# Effective electron mass and mean nearest-neighbour distance for a set of crystals of space group C2

Here we list effective electron mass and mean nearest-neighbour distance for 12 crystals of space group C2. The calculations used PBE and were run in CP2K 2026.2. The mean atomic mass is not a calculated result. It follows from the formula.

| crystal | mean atomic mass (u) | electron mass (mₑ) | mean nearest-neighbour distance (Å) |
|---|---|---|---|
| TiSi3O8 | 21.7 | 4.639 | 1.65 |
| GeCO4 | 24.8 | 0.704 | 1.48 |
| SiGeO4 | 27.5 | 0.611 | 1.69 |
| CdSi2SnO7 | 36.3 | 0.355 | 1.73 |
| CdGe2SnO7 | 44.4 | 0.223 | 1.85 |
| Zr2HfSi2PbO12 | 45.3 | 2.235 | 1.78 |
| MgZn2Cd3O6 | 49.0 | 0.079 | 2.07 |
| Al5In3As2P6 | 50.9 | 0.167 | 2.44 |
| LaYTaNbO8 | 52.5 | 2.322 | 1.97 |
| ZrHfO4 | 55.6 | 0.707 | 1.95 |
| Zn2Sn2AsP3 | 67.0 | 0.037 | 2.46 |
| Al2Au2TeSe3 | 101.6 | 0.147 | 2.49 |

The table shows a trend. Where the mean nearest-neighbour distance is larger, the mean atomic mass is mostly higher. Compare MgZn2Cd3O6 and ZrHfO4. MgZn2Cd3O6 has the larger mean nearest-neighbour distance, 2.07 Å against 1.95 Å. But its mean atomic mass is lower, 49.0 u against 55.6 u. Al2Au2TeSe3 has the largest mean nearest-neighbour distance in the table, 2.49 Å. GeCO4 has the smallest mean nearest-neighbour distance, 1.48 Å.